## Results for crystals of four elements: net spin moments per atom

For 12 crystals of four elements, net spin moments per atom were calculated with optB88-vdW using SIESTA. The results are given below. Relaxation of the structures had been done separately with PBEsol. Mean atomic mass is given for reference and is fixed by the formula of each crystal.

| crystal | structure | mean atomic mass (u) | net moment per atom (μB) |
|---|---|---|---|
| Li2MnFeO4 | P2 | 23.58 | 0.00 |
| Na2AlNiF7 | Imma | 24.06 | 0.18 |
| TiAl2GaO6 | R3 | 26.75 | 0.10 |
| Ca2Ti2MnO8 | C2/m | 27.60 | 0.23 |
| Ca3ZrOsO7 | I4mm | 42.81 | 0.00 |
| CdFeSO | R3m | 54.08 | 0.93 |
| Sr3ZrOsO7 | I4mm | 54.69 | 0.01 |
| MnFeCo3Ni3 | P4mm | 57.96 | 1.30 |
| Fe2Co3Ni6Pt | Pm | 69.64 | 1.17 |
| MnFeNi3Pd3 | Amm2 | 75.77 | 1.18 |
| Mn3Co2IrGe6 | Cmmm | 75.89 | 0.43 |
| Fe2Ni4PdPt | Pmm2 | 81.00 | 1.15 |

Where the net spin moment per atom is larger, the mean atomic mass is usually higher too. Na2AlNiF7 and Ca3ZrOsO7 do not follow this tendency. Na2AlNiF7 has the larger net spin moment per atom (0.18 μB against 0.00 μB), but its mean atomic mass is lower (24.06 u against 42.81 u). Averaged over the 6 entries that contain iron, the net spin moment per atom is 0.95 μB, compared with 0.16 μB for the rest.